**A survey of effective hole mass and band gap in crystals that contain platinum**

The table summarizes PBEsol results from FLEUR for the effective hole mass and band gap of 8 crystals that contain platinum. The mean atomic mass is not a calculated result but follows directly from the chemical formula.

```
crystal,hole mass (mₑ),mean atomic mass (u),band gap (eV)
YPtSb (half-Heusler),0.095,135.25,0.4
ScPtSb (half-Heusler),0.222,120.60,0.7
Ti2Pt2SiGe (P-4m2),0.697,97.77,0.9
HfPtGe (half-Heusler),0.326,148.73,1.2
PtP2 (Pa-3),0.222,85.68,1.2
ZrPtGe (half-Heusler),0.391,119.64,1.3
HfPtSi (half-Heusler),0.438,133.89,1.3
Cs2PtCl6 (Fm-3m),3.280,74.84,1.9
```

Looking down the table, the crystals with a larger band gap mostly show a larger effective hole mass as well. ZrPtGe does not fit this tendency: its band gap is larger than that of Ti2Pt2SiGe (1.3 eV against 0.9 eV), yet its effective hole mass is smaller (0.391 mₑ against 0.697 mₑ). At one end of the range sits Cs2PtCl6, with an effective hole mass of 3.280 mₑ. At the other end is YPtSb, with 0.095 mₑ.

As a rule, PBEsol gives band gaps that are smaller than the measured values.